# Calculated net spin moment per atom, formation energy and mean nearest-neighbour distance across crystals that contain phosphorus

Calculations with PBE in the unnamed plane-wave code supplied the net spin moment per atom, formation energy and mean nearest-neighbour distance shown here for 7 crystals that contain phosphorus.

| crystal | structure | net moment per atom (μB) | formation energy (eV/atom) | mean nearest-neighbour distance (Å) |
|---|---|---|---|---|
| Ca4VPS8 | C2/m | 0.037 | -1.20 | 2.480 |
| Ba2VPO6 | P4/mmm | 0.168 | -2.26 | 2.039 |
| KMnP2S7 | C2 | 0.364 | -0.52 | 2.195 |
| Mn2AlP | P2_1 | 0.504 | -0.42 | 2.274 |
| FePO4 | P3_121 | 0.833 | -1.82 | 1.603 |
| Mn3Ni3BiP2 | P-6 | 0.959 | -0.23 | 2.373 |
| Mn3GaP | Pm-3m | 1.975 | 0.20 | 2.374 |

Values of net spin moment per atom range from 0.037 μB for Ca4VPS8 up to 1.975 μB for Mn3GaP. Sorting by formation energy shows a tendency: the higher the formation energy, the larger the net spin moment per atom, with some departures.

KMnP2S7 and FePO4 run against this tendency: KMnP2S7 has the higher formation energy of the two (-0.52 eV/atom against -1.82 eV/atom), yet its net spin moment per atom is smaller (0.364 μB against 0.833 μB). Of the entries, 4 contain manganese. Their mean net spin moment per atom is 0.951 μB, against 0.346 μB for the remainder.